## Crystals of space group F-43m: density, band gap and volume per atom

The table lists the density, band gap and volume per atom of 7 crystals of space group F-43m, calculated with TPSS in VASP 6.6.1. The mean atomic mass given in the table is obtained from the formula, not from the calculations.

| crystal | density (g/cm³) | band gap (eV) | volume per atom (Å³) | mean atomic mass (u) |
|---|---|---|---|---|
| TiTaIrMo | 13.7 | 0.00 | 15.7 | 129 |
| ZrHfCo4 | 10.6 | 0.00 | 13.2 | 84 |
| Li2AuSn | 7.9 | 0.00 | 17.2 | 82 |
| CsRbAgBiCl6 | 3.8 | 1.93 | 32.3 | 75 |
| CsRbAgAsCl6 | 3.5 | 1.34 | 28.8 | 61 |
| CaZrTiPbO6 | 6.1 | 2.60 | 13.0 | 48 |
| SrCaZrTiO6 | 4.6 | 2.53 | 13.0 | 36 |

The mean atomic mass and the band gap tend to change in opposite directions: crystals with a higher mean atomic mass mostly have a smaller band gap. This does not hold for CsRbAgBiCl6 and CsRbAgAsCl6: CsRbAgBiCl6 has the higher mean atomic mass of the two, 75 u compared with 61 u, while its band gap of 1.93 eV is larger than the 1.34 eV of CsRbAgAsCl6. Not all of these crystals are necessarily possible to make, and this is not shown by calculations of this kind. Some exist only on paper.